Elastic constant C44 and mean nearest-neighbour distance: results for crystals that contain carbon

We ran MACE-MPA-0 calculations in MACE for 8 crystals that contain carbon. The table shows the resulting elastic constant C44 and mean nearest-neighbour distance.

| crystal | C44 (GPa) | mean nearest-neighbour distance (Å) |
|---|---|---|
| TaC (rock salt) | 182.46 | 2.235 |
| AlWMoC (P3m1) | 92.00 | 2.324 |
| TaSi4C5 (P3m1) | 85.68 | 1.931 |
| ZrTaPC (P4/mmm) | 67.26 | 2.436 |
| Mg2Co3Ni3C2 (P-4m2) | 57.70 | 2.044 |
| AlNi3C (Pm-3m) | 47.32 | 2.039 |
| EuZn2SeC (P3m1) | 37.11 | 2.313 |
| NbWSiC (P4/mmm) | 36.64 | 2.375 |

There is no clear trend between elastic constant C44 and mean nearest-neighbour distance among these crystals. The largest mean nearest-neighbour distance is found for ZrTaPC (2.436 Å), the smallest mean nearest-neighbour distance for TaSi4C5 (1.931 Å).